This table brings together 9 crystals of space group P-4m2 that contain selenium and reports their maximum zone-centre phonon frequency without LO shift, mean nearest-neighbour distance, formation energy and minimum optical phonon frequency, which we compute with PET-OMat-S in UPET.

```
crystal     max. phonon at Γ, no LO shift (cm⁻¹)  mean nearest-neighbour distance (Å)  formation energy (eV/atom)  min. optical phonon at Γ (cm⁻¹)
HfTiSe4                                      237                                2.599                      -0.877                              -72
ZnHgSe2                                      199                                2.576                      -0.435                               19
Mg4TeSeS2                                    355                                2.546                      -1.211                               32
Zn4TeSeS2                                    295                                2.437                      -0.666                               35
Cd2TeSe                                      153                                2.749                      -0.532                               39
ZrSnSe4                                      218                                2.696                      -0.650                               46
ZnCdSe2                                      185                                2.548                      -0.654                               53
Zn2TeSe                                      181                                2.555                      -0.573                               57
Hf2SiGeSe2                                   301                                2.713                      -0.950                               86
```

Mg4TeSeS2 has the lowest formation energy of the set and ZnHgSe2 the highest, with -1.211 eV/atom and -0.435 eV/atom. As a rule, the crystals with the higher maximum zone-centre phonon frequency without LO shift show the lower formation energy. Compare ZnHgSe2 with Zn2TeSe: the maximum zone-centre phonon frequency without LO shift of ZnHgSe2, 199 cm⁻¹, exceeds that of Zn2TeSe, 181 cm⁻¹, yet the formation energy of ZnHgSe2, -0.435 eV/atom, is higher than the -0.573 eV/atom of Zn2TeSe. Of the crystals in the table, 4 contain zinc. Their mean formation energy is -0.582 eV/atom, against -0.844 eV/atom for the remainder. Whenever the table gives a negative phonon frequency, it represents an imaginary one, and the corresponding structure is not stable in this form.